We calculate the minimum direct gaps of 7 crystals that contain gallium with PBEsol, using ABINIT, and collect the values in the table below. The column for mean atomic mass comes from the formula alone and not from the calculations.

```
crystal,structure,minimum direct gap (eV),mean atomic mass (u)
GaF3,R-3c,4.93,31.7
AlGaO3,C2/m,3.50,28.9
LiGaO2,P4_12_12,3.32,27.2
Ga3InO6,R-3,2.16,42.0
YGaN2,R-3m,1.92,46.7
AlGa3As2P2,R3m,1.07,56.0
Ga5SbAs2P2,Cm,0.48,68.2
```

In most cases, a crystal with a higher mean atomic mass has a smaller minimum direct gap. The tendency does not hold for GaF3 and LiGaO2. With 31.7 u against 27.2 u, GaF3 has the higher mean atomic mass, yet its minimum direct gap is larger: 4.93 eV against 3.32 eV. The minimum direct gap ranges from 0.48 eV for Ga5SbAs2P2 to 4.93 eV for GaF3.